# Table of maximum atomic spin moment and maximum gap near the Fermi level for point defects in crystals that contain oxygen

Below are 10 point defects in crystals that contain oxygen. Their maximum atomic spin moment and maximum gap near the Fermi level were computed at the revPBE level with SIESTA. Before these calculations, all structures had been relaxed with PBE.

| crystal | crystal structure | defect | max. spin moment of an atom (μB) | max. gap near the Fermi level (eV) |
|---|---|---|---|---|
| SiO2 | C2 | Al-doped, cell of 24 atoms | 0.295 | 5.9 |
| LuY3O6 | R3 | F interstitial, cell of 31 atoms | 0.128 | 4.7 |
| Al2O3 | C2/m | Al vacancy (6-fold site), cell of 29 atoms | 0.502 | 4.6 |
| HfO2 | I4_1/amd | Nb-doped, cell of 30 atoms | 0.711 | 3.5 |
| ScGaO3 | R3c | Hg-doped, cell of 40 atoms | 0.113 | 2.7 |
| LaYNb2O8 | C2 | La-on-Nb antisite (site 2 of 2), cell of 24 atoms | 0.450 | 2.6 |
| BaTiO3 | P4mm | O vacancy (next to 1 Ti), cell of 29 atoms | 0.379 | 1.8 |
| HfSn3O8 | Pmmm | N-doped, cell of 24 atoms | 0.760 | 1.0 |
| HfTiNi2O6 | R3 | Sb-doped, cell of 40 atoms | 1.546 | 1.0 |
| BiFeO3 | R3c | Cd-doped, cell of 30 atoms | 3.774 | 0.8 |

Compare any two crystals in the table. In most cases, the one with the larger maximum gap near the Fermi level has the smaller maximum atomic spin moment. An exception to the trend: Nb-doped HfO2 has a larger maximum gap near the Fermi level than the O vacancy in BaTiO3 (3.5 eV against 1.8 eV), but a larger maximum atomic spin moment (0.711 μB against 0.379 μB). The maximum atomic spin moment ranges from 0.113 μB for Hg-doped ScGaO3 to 3.774 μB for Cd-doped BiFeO3. So Cd-doped BiFeO3 has the largest value, and Hg-doped ScGaO3 has the smallest.